# Crystals of space group P6_3mc that contain selenium: transverse speed of sound, bulk modulus, lattice parameter a and shear modulus

Here we collect 6 crystals of space group P6_3mc that contain selenium. For each, the transverse speed of sound, bulk modulus, lattice parameter a and shear modulus were calculated with Stillinger-Weber, using LAMMPS.

\begin{tabular}{lrrrr}
\hline
crystal & transverse speed of sound (km/s) & bulk modulus (GPa) & a (Å) & shear modulus (GPa) \\
\hline
Hg3TeSe2 & 1.4 & 47.4 & 4.39 & 16.51 \\
HgCdSe2 & 1.9 & 52.6 & 4.29 & 24.62 \\
Cd4HgSe5 & 2.1 & 53.1 & 4.28 & 28.40 \\
Hg2SeS & 1.6 & 59.4 & 4.22 & 21.31 \\
ZnHgSe2 & 1.8 & 58.9 & 4.15 & 22.50 \\
ZnSe & 2.3 & 62.7 & 4.01 & 27.04 \\
\hline
\end{tabular}

- Among these crystals, ZnSe has the highest transverse speed of sound, at 2.3 km/s, and Hg3TeSe2 the lowest transverse speed of sound, at 1.4 km/s.
- There is a general tendency for the shear modulus to be higher in crystals whose transverse speed of sound is higher.
- Not every pair follows this. Although ZnSe has a higher transverse speed of sound than Cd4HgSe5 (2.3 km/s against 2.1 km/s), its shear modulus is lower (27.04 GPa against 28.40 GPa).